## Table of minimum direct gap and ionisation energy for films with (100) faces

The table lists minimum direct gap and ionisation energy for 10 films with (100) faces, all calculated at the HSE06@PBE level with GPAW. Relaxation of the structures was done separately, with PBEsol, before the runs listed here.

```
crystal        crystal structure                    film  minimum direct gap (eV)  ionisation energy (eV)
CsHF2(100)                I4/mcm                  15.3 Å                      8.4                    9.27
SiO2(100)               P4_32_12                   5.0 Å                      7.7                    9.92
ZrO2(100)                      –  10 Å, O at the surface                      5.4                    8.53
Si2CN4(100)                 Aea2                   8.3 Å                      5.1                    7.39
SiGe(100)                   Imm2         3.9 Å, H-capped                      2.9                    5.41
SiGeO4(100)                 C2/m                  13.1 Å                      2.3                    7.80
AlGa2P2N(100)               Imm2                   3.6 Å                      2.0                    5.72
In2SeS(100)               Pmn2_1                   8.1 Å                      1.8                    5.79
BaCa2As2(100)             Cmc2_1                   4.6 Å                      1.3                    3.45
Ga2AsP(100)               Pmn2_1                   5.9 Å                      0.9                    5.56
```

The ionisation energy ranges from 3.45 eV for BaCa2As2(100) to 9.92 eV for SiO2(100). A higher ionisation energy tends to come with a larger minimum direct gap in this set.

Compare In2SeS(100) with SiGe(100). The ionisation energy of In2SeS(100) is 5.79 eV, that of SiGe(100) 5.41 eV, and yet the minimum direct gap of In2SeS(100) (1.8 eV) is smaller than that of SiGe(100) (2.9 eV). The 3 crystals that contain oxygen have a mean ionisation energy of 8.75 eV. The others average 6.08 eV.